## Computed density of states near the Fermi level, maximum atomic spin moment and work function of films with (11-20) faces

The table lists the density of states near the Fermi level, maximum atomic spin moment and work function of 17 films with (11-20) faces, calculated with PBE in SIESTA. All structures were relaxed with PBEsol before these calculations.

| crystal | crystal structure | film | DOS within 0.2 eV of the Fermi level (states/eV per atom) | max. spin moment of an atom (μB) | work function (eV) |
|---|---|---|---|---|---|
| FePd(11-20) | R-3m | 4.0 Å | 0.952 | 3.116 | 4.276 |
| CaMn2P2(11-20) | P-3m1 | 3.7 Å | 0.567 | 3.051 | 3.366 |
| TiMnSb2(11-20) | – | 8 Å, Ti at the surface | 0.785 | 3.018 | 3.806 |
| Sc2V(11-20) | P-6m2 | 9.4 Å | 1.081 | 2.768 | 3.038 |
| MnNiSb2(11-20) | – | 8 Å, Ni at the surface | 0.743 | 2.653 | 4.600 |
| MnPtSb2(11-20) | – | 8 Å, Pt at the surface | 0.573 | 2.583 | 4.805 |
| CoRh(11-20) | WC type | 7.8 Å | 1.399 | 2.087 | 4.060 |
| CoPd(11-20) | WC type | 9.3 Å | 1.223 | 2.045 | 4.265 |
| CoPt(11-20) | WC type | 6.7 Å | 1.342 | 2.037 | 4.550 |
| CoNiCu(11-20) | P3m1 | 4.9 Å | 1.112 | 1.910 | 4.013 |
| CoCu(11-20) | WC type | 6.1 Å | 1.087 | 1.905 | 4.199 |
| CoAg(11-20) | WC type | 9.3 Å | 1.149 | 1.862 | 3.963 |
| TaCo2Cu(11-20) | P3m1 | 5.3 Å | 1.099 | 1.710 | 3.979 |
| Co3Ge2(11-20) | P-6m2 | 7.8 Å | 1.090 | 1.042 | 4.632 |
| NiPd(11-20) | R-3m | 5.3 Å | 1.715 | 0.953 | 4.443 |
| Zr3VW2C6(11-20) | – | 9 Å, V at the surface | 0.356 | 0.730 | 3.033 |
| NiCu3(11-20) | R-3m | 5.0 Å | 0.721 | 0.491 | 4.232 |

Knowing the density of states near the Fermi level tells us little about the maximum atomic spin moment here.